## Crystals with the fcc structure: density of states near the Fermi level, Fermi velocity and mean nearest-neighbour distance

Each row is one of 12 crystals with the fcc structure. The columns give the density of states near the Fermi level, Fermi velocity and mean nearest-neighbour distance. These are calculated values, obtained with AM05 in VASP.

| crystal | DOS within 0.2 eV of the Fermi level (states/eV per atom) | mean Fermi velocity (×10⁵ m/s) | mean nearest-neighbour distance (Å) |
|---|---|---|---|
| Ti | 1.7 | 3.53 | 2.87 |
| Fe | 1.6 | 3.78 | 2.40 |
| Pt | 1.8 | 4.34 | 2.76 |
| W | 1.2 | 4.86 | 2.82 |
| Nb | 1.5 | 4.92 | 2.96 |
| Mo | 1.2 | 5.64 | 2.80 |
| Ta | 1.2 | 5.75 | 2.95 |
| Rh | 1.3 | 6.23 | 2.67 |
| Ir | 0.9 | 7.91 | 2.70 |
| K | 0.8 | 8.05 | 4.72 |
| Cu | 0.3 | 10.99 | 2.52 |
| Sn | 0.5 | 15.30 | 3.34 |

In most cases, the density of states near the Fermi level is lower where the Fermi velocity is higher. This is a tendency, not a rule. Compare Rh and W. Rh has the higher Fermi velocity, 6.23 ×10⁵ m/s against 4.86 ×10⁵ m/s. But its density of states near the Fermi level is higher, 1.3 states/eV per atom against 1.2 states/eV per atom. The density of states near the Fermi level is highest for Pt and lowest for Cu. The values are 1.8 states/eV per atom and 0.3 states/eV per atom.